Computed defect formation energy, maximum shift of a host atom and density of states near the Fermi level of tantalum vacancies

The table below lists the defect formation energy, maximum shift of a host atom and density of states near the Fermi level of 13 tantalum vacancies. All values were calculated with PBEsol in VASP 6.6.1.

```json
[
  {"crystal": "TaNbC2", "crystal structure": "P-3m1", "defect": "Ta vacancy, cell of 31 atoms", "defect formation energy (eV)": 6.48, "max. shift of a host atom (Å)": 0.16, "DOS within 0.4 eV of the Fermi level (states/eV per atom)": 0.32},
  {"crystal": "TiTa3Nb2C3", "crystal structure": "Cm", "defect": "Ta vacancy (site 3 of 3), cell of 26 atoms", "defect formation energy (eV)": 5.15, "max. shift of a host atom (Å)": 0.10, "DOS within 0.4 eV of the Fermi level (states/eV per atom)": 0.53},
  {"crystal": "TaB", "crystal structure": "Cmcm", "defect": "Ta vacancy, cell of 27 atoms", "defect formation energy (eV)": 5.03, "max. shift of a host atom (Å)": 0.07, "DOS within 0.4 eV of the Fermi level (states/eV per atom)": 0.27},
  {"crystal": "Ta2NbC3", "crystal structure": "P-3m1", "defect": "Ta vacancy, cell of 23 atoms", "defect formation energy (eV)": 4.71, "max. shift of a host atom (Å)": 0.11, "DOS within 0.4 eV of the Fermi level (states/eV per atom)": 0.29},
  {"crystal": "Ta3SiC4", "crystal structure": "P-43m", "defect": "Ta vacancy, cell of 31 atoms", "defect formation energy (eV)": 3.94, "max. shift of a host atom (Å)": 0.21, "DOS within 0.4 eV of the Fermi level (states/eV per atom)": 0.45},
  {"crystal": "TaNb2N3", "crystal structure": "Amm2", "defect": "Ta vacancy, cell of 29 atoms", "defect formation energy (eV)": 3.63, "max. shift of a host atom (Å)": 0.15, "DOS within 0.4 eV of the Fermi level (states/eV per atom)": 0.24},
  {"crystal": "Ta3Nb", "crystal structure": "Fm-3m", "defect": "Ta vacancy (next to 8 Ta), cell of 31 atoms", "defect formation energy (eV)": 3.10, "max. shift of a host atom (Å)": 0.13, "DOS within 0.4 eV of the Fermi level (states/eV per atom)": 1.22},
  {"crystal": "YTaBe2Si2", "crystal structure": "P-3m1", "defect": "Ta vacancy, cell of 23 atoms", "defect formation energy (eV)": 3.00, "max. shift of a host atom (Å)": 0.09, "DOS within 0.4 eV of the Fermi level (states/eV per atom)": 0.32},
  {"crystal": "TiTaB4", "crystal structure": "P6/mmm", "defect": "Ta vacancy, cell of 23 atoms", "defect formation energy (eV)": 2.88, "max. shift of a host atom (Å)": 0.04, "DOS within 0.4 eV of the Fermi level (states/eV per atom)": 0.16},
  {"crystal": "Ta3Al5", "crystal structure": "P4/mmm", "defect": "Ta vacancy (site 1 of 3), cell of 31 atoms", "defect formation energy (eV)": 2.17, "max. shift of a host atom (Å)": 0.07, "DOS within 0.4 eV of the Fermi level (states/eV per atom)": 0.52},
  {"crystal": "TaWSiC", "crystal structure": "C2/m", "defect": "Ta vacancy (16-fold site), +1.2% biaxial strain in the (001) plane, cell of 23 atoms", "defect formation energy (eV)": 1.84, "max. shift of a host atom (Å)": 0.13, "DOS within 0.4 eV of the Fermi level (states/eV per atom)": 0.40},
  {"crystal": "TaWMo2N4", "crystal structure": "P2/m", "defect": "Ta vacancy, cell of 31 atoms", "defect formation energy (eV)": 1.80, "max. shift of a host atom (Å)": 0.12, "DOS within 0.4 eV of the Fermi level (states/eV per atom)": 0.42},
  {"crystal": "Sr2CaTa3O9", "crystal structure": "P4/mmm", "defect": "Ta vacancy (site 1 of 2), cell of 29 atoms", "defect formation energy (eV)": 1.42, "max. shift of a host atom (Å)": 0.38, "DOS within 0.4 eV of the Fermi level (states/eV per atom)": 0.07}
]
```

Within this set of crystals, defect formation energy and maximum shift of a host atom showed no clear connection. The Ta vacancy in Sr2CaTa3O9 came out with the largest maximum shift of a host atom, 0.38 Å, and the Ta vacancy in TiTaB4 with the smallest maximum shift of a host atom, 0.04 Å.

All defects were treated as neutral. Their energies referred to atoms exchanged with the pure elements.